### Table of densities of states near the Fermi level for crystals that contain zinc

This table contains densities of states near the Fermi level of 13 crystals that contain zinc, computed at the r2SCAN level with the unnamed plane-wave code. The crystal structures had been relaxed beforehand with PBEsol. No calculation is involved in the mean atomic mass, which is fixed by the formula.

| crystal | structure | mean atomic mass (u) | DOS within 0.2 eV of the Fermi level (states/eV per atom) |
|---|---|---|---|
| HfZnBi | P4/mmm | 151 | 0.57 |
| Mn2ZnCoGe2 | P-6m2 | 63 | 0.52 |
| ZnHgF3 | R-3c | 65 | 0.47 |
| ZnAl3C3 | R3m | 26 | 0.45 |
| Zn2CuO3 | Imm2 | 40 | 0.45 |
| SrZnRuO4 | I4mm | 45 | 0.44 |
| Zn2Bi | I4_1/amd | 113 | 0.42 |
| Zn2Ni2AsP | P4mm | 59 | 0.41 |
| Zn2Ni2SbAs | P4mm | 74 | 0.39 |
| HfZn2Ge | P4/mmm | 95 | 0.32 |
| ZnCu7 | P2/m | 64 | 0.30 |
| LiZn | Fd-3m | 36 | 0.29 |
| ZnAlIr4B4 | C2/m | 90 | 0.19 |

No clear relation between the mean atomic mass and the density of states near the Fermi level is seen in this table. The highest density of states near the Fermi level in the table is found for HfZnBi (0.57 states/eV per atom), the lowest for ZnAlIr4B4 (0.19 states/eV per atom). A similar mean atomic mass, 65 u for ZnHgF3 and 64 u for ZnCu7, is accompanied by a clearly different density of states near the Fermi level: 0.47 states/eV per atom and 0.30 states/eV per atom respectively.